Here we look at 11 point defects in crystals that contain molybdenum. For each one, the distance to the site's neighbours, substitution energy and change in volume per atom were computed with rev-vdW-DF2, using VASP 6.6.1, and the results are collected in the table.

```
crystal,crystal structure,defect,mean distance to neighbours (Å),substitution energy (eV),change in volume (%)
MoTeSe,P-6m2,"Cl-doped, cell of 24 atoms",2.544,0.6,0.061
Mo2TeSe3,P3m1,"Zr-doped, cell of 24 atoms",2.733,-0.6,1.805
NbMoTeSe3,P3m1,"Sc-doped, cell of 24 atoms",2.750,-0.7,1.294
WMoTe3Se,P3m1,"S-doped, cell of 24 atoms",2.443,-0.4,-0.710
TaMoSe4,P-6m2,"Sb-doped, cell of 24 atoms",2.760,3.7,3.039
MoSnSe4,P-6m2,"P-doped, cell of 24 atoms",2.465,0.9,-2.203
MoTe2,P6_3/mmc,"Fe-doped, −2% biaxial strain in the (0001) plane, cell of 24 atoms",2.651,1.5,-0.379
WMoSe4,P-6m2,"Sc-doped, cell of 24 atoms",2.619,-0.4,1.743
NbMoTe4,P-6m2,"W-doped, cell of 24 atoms",2.746,0.6,0.137
WMo3Te4Se4,P3m1,"Br-doped, cell of 48 atoms",2.617,0.2,-0.590
WMoTe2S2,P3m1,"As-doped, cell of 24 atoms",2.541,1.6,0.226
```

Sort the rows by change in volume per atom and the distance to the site's neighbours mostly climbs along with it, so a larger change in volume per atom usually means a larger distance to the site's neighbours. The trend breaks for Sc-doped WMoSe4 and W-doped NbMoTe4: Sc-doped WMoSe4 has a larger change in volume per atom (1.743 %, against 0.137 % for W-doped NbMoTe4), but the distance to the site's neighbours of Sc-doped WMoSe4 is smaller, at 2.619 Å against 2.746 Å. Scanning the change in volume per atom column, you will find the largest value for Sb-doped TaMoSe4, at 3.039 %, and the smallest for P-doped MoSnSe4, at -2.203 %. All defects are taken as neutral. Their energies refer to atoms exchanged with the pure elements.